The table below lists the change in volume per atom, substitution energy and density of states near the Fermi level of 9 point defects in crystals that contain nickel. All values were calculated with PBEsol in the unnamed code.

| crystal | crystal structure | defect | change in volume (%) | substitution energy (eV) | DOS within 0.4 eV of the Fermi level (states/eV per atom) |
|---|---|---|---|---|---|
| Ni | fcc | Nb-doped, cell of 27 atoms | 2.125 | -0.920 | 1.448 |
| Ni7Cu | Fm-3m | Zn-doped, cell of 32 atoms | 0.620 | -0.432 | 1.406 |
| FeCoNi | I4mm | Pt-doped, cell of 27 atoms | 2.066 | -0.283 | 1.091 |
| ScNi2 | cubic Laves | Hf-doped, cell of 24 atoms | 0.053 | 0.092 | 0.773 |
| NiMoP | P-62m | Co-doped, cell of 27 atoms | -0.142 | -0.244 | 0.642 |
| TiNiSi | Pnma | Al-doped, cell of 24 atoms | 1.063 | 1.594 | 0.592 |
| InNi | P6/mmm | Ag-doped, cell of 36 atoms | -0.317 | 1.627 | 0.579 |
| CaNi4O8 | R-3m | Au-doped, cell of 26 atoms | 3.156 | 3.755 | 0.431 |
| Ni2Si3 | P6_3/mmc | Al-doped, cell of 30 atoms | 2.372 | 1.941 | 0.278 |

The substitution energy ranges from -0.920 eV for Nb-doped Ni to 3.755 eV for Au-doped CaNi4O8. The substitution energy and the density of states near the Fermi level broadly run in opposite directions. The tendency does not hold for Hf-doped ScNi2 and Co-doped NiMoP. Although the substitution energy is higher for Hf-doped ScNi2, at 0.092 eV compared with -0.244 eV, its density of states near the Fermi level of 0.773 states/eV per atom is higher than the 0.642 states/eV per atom of Co-doped NiMoP. The defects are taken as neutral. Any atom added or removed is exchanged with its pure element.